# Computed net spin moment per atom, band gap and surface energy for films that contain arsenic

The table lists the net spin moment per atom, band gap and surface energy of 8 films that contain arsenic, as calculated with PBEsol in GPAW.

| crystal | crystal structure | film | net moment per atom (μB) | band gap (eV) | surface energy (J/m²) |
|---|---|---|---|---|---|
| MnAsO3(11-20) | R3m | 8.2 Å | 0.8 | 0.0 | 0.75 |
| CsFe2As2(101) | I4/mmm | 7.2 Å | 0.6 | 0.0 | 0.89 |
| RbFe2As2(101) | I4/mmm | 3.6 Å | 0.9 | 0.0 | 0.96 |
| Fe2As(001) | P4/nmm | 11.6 Å | 1.1 | 0.0 | 1.06 |
| MnPtAs(110) | half-Heusler | 10.5 Å | 1.3 | 0.0 | 1.29 |
| Mn2As(100) | P4/nmm | 8.9 Å | 1.7 | 0.0 | 1.66 |
| NbMnAs2(11-20) | P-3m1 | 5.1 Å | 0.9 | 0.0 | 1.66 |
| MnAs(100) | Pnma | 8.1 Å | 1.3 | 0.0 | 2.11 |

- Crystals with a larger net spin moment per atom mostly have a higher surface energy as well.
- An exception is seen for Fe2As(001) and NbMnAs2(11-20): Fe2As(001) has the larger net spin moment per atom of the two (1.1 μB against 0.9 μB), yet its surface energy is lower (1.06 J/m² against 1.66 J/m²).
- At the top of the range in surface energy stands MnAs(100) with 2.11 J/m². At the bottom stands MnAsO3(11-20) with 0.75 J/m².
- Among the listed crystals, 5 contain manganese. Their mean surface energy is 1.49 J/m², compared with 0.97 J/m² for the rest.